### Crystals with the hcp structure and their shear modulus, lattice parameter c and c-axis Drude plasma energy

This table gives shear modulus, lattice parameter c and c-axis Drude plasma energy for 8 crystals with the hcp structure. The values are not measured. They were calculated with r2SCAN, using the unnamed code.

| crystal | shear modulus (GPa) | c (Å) | c-axis Drude plasma energy (eV) |
|---|---|---|---|
| Zr | 40 | 5.167 | 4.30 |
| Lu | 30 | 5.454 | 5.18 |
| Na | 3 | 6.170 | 6.12 |
| Re | 181 | 4.468 | 8.84 |
| Ag | 30 | 4.798 | 9.20 |
| Tc | 144 | 4.383 | 9.43 |
| Os | 281 | 4.320 | 9.59 |
| Al | 30 | 4.694 | 13.29 |

In general, the shear modulus is lower where the lattice parameter c is larger, although there are exceptions. The tendency does not hold for Zr and Al. For Zr, the lattice parameter c is 5.167 Å and the shear modulus is 40 GPa. For Al, they are 4.694 Å and 30 GPa. So Zr has the larger lattice parameter c but the higher shear modulus.

Although Tc and Os are almost equal in lattice parameter c (4.383 Å, 4.320 Å), they differ clearly in shear modulus (144 GPa, 281 GPa). Os has the highest shear modulus, 281 GPa. Na has the lowest, 3 GPa.